# Calculated band gaps of crystals that contain beryllium

For this exercise we computed the band gaps of 13 crystals that contain beryllium with PBEsol, using FLEUR, and collected the results in the following table. The crystal structures used here had been relaxed beforehand with r2SCAN. The column with the mean atomic mass is derived from the formula and does not come from the calculations.

| crystal | structure | band gap (eV) | mean atomic mass (u) |
|---|---|---|---|
| Be2Si | antifluorite | 0.000 | 15.4 |
| BeNi | CsCl type | 0.000 | 33.9 |
| ScBe5 | P6/mmm | 0.000 | 15.0 |
| HfBe2 | P6/mmm | 0.000 | 65.5 |
| Be2Ge | antifluorite | 0.000 | 30.2 |
| Zn2BeTeSe2 | P3m1 | 1.249 | 70.9 |
| BeCdSe2 | P-4m2 | 1.392 | 69.8 |
| ZnBeSe2 | P-4m2 | 2.281 | 58.1 |
| Mg3BeSe4 | P-43m | 2.592 | 49.7 |
| MgBe3Se4 | P-43m | 2.639 | 45.9 |
| ZnBeS2 | R3m | 2.746 | 34.6 |
| BeGeN2 | I-42d | 3.143 | 27.4 |
| MgBe2N2 | P-3m1 | 4.024 | 14.1 |

Grouping the crystals gives the following means for the band gap: 3.085 eV for the 3 that contain magnesium, and 1.081 eV for the remainder. For this set of crystals, the mean atomic mass neither rises nor falls in any recognisable way with the band gap.